**Mean nearest-neighbour distances of crystals of space group P3m1**

LDA calculations in SIESTA supplied the mean nearest-neighbour distances of the 14 crystals of space group P3m1 in the following table. The column of mean atomic mass derives from the formula alone, not from the calculations.

```
crystal      mean atomic mass (u)  mean nearest-neighbour distance (Å)
Mg4SiGeO8                      23                                 1.80
HfV5CN5                        43                                 2.06
AlAgS2                         50                                 2.39
BeHgS2                         68                                 2.17
HfSi2GeSe8                     78                                 2.28
W3MoSeS7                       79                                 2.40
Al4In2Sb5N                     80                                 2.50
Be2BiI                         88                                 2.44
Zr2Te2SeS                      91                                 2.71
SbAs5Te7Se2                   103                                 2.85
TaBiC2                        103                                 2.17
Zr2Ta                         121                                 2.88
Ge2Pb3C                       130                                 2.51
Bi5SbSe6                      137                                 2.92
```

Bi5SbSe6 shows the largest mean nearest-neighbour distance in the table (2.92 Å), Mg4SiGeO8 the smallest (1.80 Å). The mean atomic mass and the mean nearest-neighbour distance broadly go together: crystals whose mean atomic mass is higher mostly have a larger mean nearest-neighbour distance. An exception is TaBiC2: its mean atomic mass is higher than that of W3MoSeS7 (103 u against 79 u), yet its mean nearest-neighbour distance is smaller (2.17 Å against 2.40 Å).